Using PBE in VASP, we calculated the mean nearest-neighbour distance and minimum optical phonon frequency of 12 crystals that contain calcium, and the results are collected in the table below.

| crystal | structure | mean nearest-neighbour distance (Å) | min. optical phonon at Γ (cm⁻¹) |
|---|---|---|---|
| CaClF | P6_3/mmc | 2.544 | 40.43 |
| CaZrAl2O6 | R32 | 1.951 | -198.63 |
| Ca3Ag3SbP2 | P-6 | 2.822 | 60.78 |
| CaTiAl2O6 | R32 | 1.901 | -313.77 |
| Ca4P2O | I4/mmm | 2.536 | 94.78 |
| BaCa2PbO | P4/mmm | 2.762 | 42.85 |
| RbCaIBr2 | Pmma | 3.082 | -29.13 |
| Ca2GeO4 | Pbam | 2.055 | 35.79 |
| BaCaTi2O6 | Pmm2 | 2.018 | 113.55 |
| Ca3Ag3BiP2 | P-6 | 2.838 | 57.92 |
| CaLi2I4 | P-42m | 2.835 | 33.36 |
| NaCaLaBr6 | P312 | 2.957 | 33.96 |

The mean nearest-neighbour distance and the minimum optical phonon frequency show no clear relation to each other here. No crystal in the table has a minimum optical phonon frequency above that of BaCaTi2O6, which comes to 113.55 cm⁻¹, and none falls below that of CaTiAl2O6, at -313.77 cm⁻¹. Readers scanning the phonon frequencies will find that imaginary values appear as negative numbers. A single one is enough to show that the structure cannot remain stable in this form. Calculations of this kind cannot tell us whether all of these crystals can actually be made, and some of them exist only on paper.